Each of the 10 films that contain arsenic in the table was calculated with HSE06 in VASP, and the columns give the ionisation energy, electron affinity and band gap that came out. The crystal structures were relaxed beforehand with PBE, a different method from the one used for these values.

```
crystal           crystal structure    film  ionisation energy (eV)  electron affinity (eV)  band gap (eV)
Al2SbAs(11-20)                  R3m   6.3 Å                    5.49                     4.8            0.7
Ga3As2P(010)                   Imm2  18.0 Å                    5.40                     3.7            1.7
Al5As3P2(11-20)                 R3m   8.0 Å                    5.97                     4.0            1.9
In2AsP(100)                  Pmn2_1   8.6 Å                    5.48                     3.8            1.6
Al3SbAsP(010)                  Imm2   6.2 Å                    5.35                     4.9            0.4
Li2Zn2AsP(11-20)                R3m   4.1 Å                    4.59                     2.3            2.3
AlAs(110)               zinc blende   6.1 Å                    5.79                     4.9            0.9
Al3SbAs2(100)                 I-4m2   4.2 Å                    5.60                     3.5            2.1
PbAs2O6(11-20)                P-31m  10.0 Å                    8.28                     4.0            4.2
Ga2BAs3(100)                   Imm2   7.6 Å                    5.35                     4.1            1.3
```

If you compare two crystals from the table, the one with the larger band gap usually has the smaller electron affinity. Compare PbAs2O6(11-20) with Ga3As2P(010). Although PbAs2O6(11-20) has a larger band gap (4.2 eV versus 1.7 eV), its electron affinity is larger (4.0 eV versus 3.7 eV).